Point defects in crystals that contain tin, calculated gap between filled and empty levels and defect formation energy

For 8 point defects in crystals that contain tin, gap between filled and empty levels and defect formation energy were calculated with PBE using VASP 6.6.1 and are tabulated below.

```
crystal,crystal structure,defect,gap between filled and empty levels (eV),defect formation energy (eV)
MgZnSn2O6,R3,"Mg-on-Zn antisite, cell of 40 atoms",1.976,-2.89
Si8Ge7Sn,R3m,"Sn-on-Si antisite (site 5 of 8), cell of 48 atoms",0.116,0.33
Si2GeSn,Cm,"Ge vacancy (next to 2 Ge and 2 Si), cell of 35 atoms",0.000,2.60
Si5Sn,P31m,"Si vacancy (site 5 of 5), cell of 35 atoms",0.000,3.19
GeSnO4,Cmmm,"O vacancy (next to 1 Ge and 2 Sn), cell of 23 atoms",1.305,3.53
Si2SnC3,Cm,"C-on-Si antisite (site 3 of 4), cell of 24 atoms",0.538,4.89
Cs2SnI6,Fm-3m,"Sn vacancy, cell of 35 atoms",0.000,4.95
BaSn2PbO6,Amm2,"Sn vacancy, cell of 29 atoms",0.237,6.65
```

The defect formation energy does not follow the gap between filled and empty levels in any clear way here. The defect formation energy is highest for the Sn vacancy in BaSn2PbO6 (6.65 eV) and lowest for the Mg-on-Zn antisite in MgZnSn2O6 (-2.89 eV). The energies given are for neutral defects, taking the pure elements as the source and sink of atoms.